Change in volume per atom, maximum gap near the Fermi level and distance to the site's neighbours across point defects in crystals that contain arsenic

What follows is a table of 17 point defects in crystals that contain arsenic. The change in volume per atom, maximum gap near the Fermi level and distance to the site's neighbours in it were calculated at the PBEsol level with VASP 6.6.1.

| crystal | crystal structure | defect | change in volume (%) | max. gap near the Fermi level (eV) | mean distance to neighbours (Å) |
|---|---|---|---|---|---|
| B6As | R-3m | C-doped, cell of 28 atoms | -0.82 | 2.4 | 1.7757 |
| Al3AsP2 | Imm2 | 20% S | -1.39 | 1.4 | 2.4323 |
| Al5Ga2As7 | C2 | Zn-doped, cell of 28 atoms | -0.22 | 1.3 | 2.4367 |
| AlGa2AsP2 | I-4m2 | Zn-doped, cell of 30 atoms | -0.25 | 1.2 | 2.3838 |
| BAs | zinc blende | S-doped, cell of 32 atoms | -1.15 | 1.2 | 1.9968 |
| AlGa5As2P4 | P3m1 | 5% Zn | -0.16 | 1.0 | 2.3493 |
| B6AsP5 | Cm | C-doped, cell of 36 atoms | -2.72 | 1.0 | 1.6986 |
| Al3GaAs2P2 | Cm | Ti-doped, cell of 32 atoms | 0.55 | 1.0 | 2.4356 |
| AlGa2As2P | Cm | 25% Cd, −1% biaxial strain in the (001) plane | 1.36 | 0.8 | 2.5676 |
| Al2Ga4As3P3 | P3m1 | Ge-doped, cell of 36 atoms | 0.69 | 0.8 | 2.4330 |
| AlGaAsP | Fmm2 | 25% Ni | -3.04 | 0.6 | 2.2438 |
| Ga4In2AsP5 | Pm | 10% Ge | 1.06 | 0.6 | 2.4349 |
| Al4SbAs3 | P-43m | Se-doped, cell of 32 atoms | -0.03 | 0.6 | 2.5648 |
| GaAlAs2 | Cm | Bi-doped, −0.8% biaxial strain in the (100) plane, cell of 32 atoms | 1.00 | 0.5 | 2.6191 |
| Al2Ga2SbAs3 | P-4m2 | Se-doped, cell of 32 atoms | -0.72 | 0.5 | 2.5645 |
| SrInAs | P3m1 | 11.1% Na | -1.14 | 0.3 | 3.0557 |
| Ga2In2AsP3 | Pmm2 | 8.33% Ge | 0.73 | 0.3 | 2.4976 |

As a rough rule, crystals with a larger distance to the site's neighbours here tend to have a smaller maximum gap near the Fermi level, though not in every case. For Zn-doped Al5Ga2As7 and AlGaAsP with 25% Ni, the distance to the site's neighbours is 2.4367 Å and 2.2438 Å, and the maximum gap near the Fermi level is 1.3 eV and 0.6 eV. Here the crystal with the larger distance to the site's neighbours has the larger maximum gap near the Fermi level, against the tendency.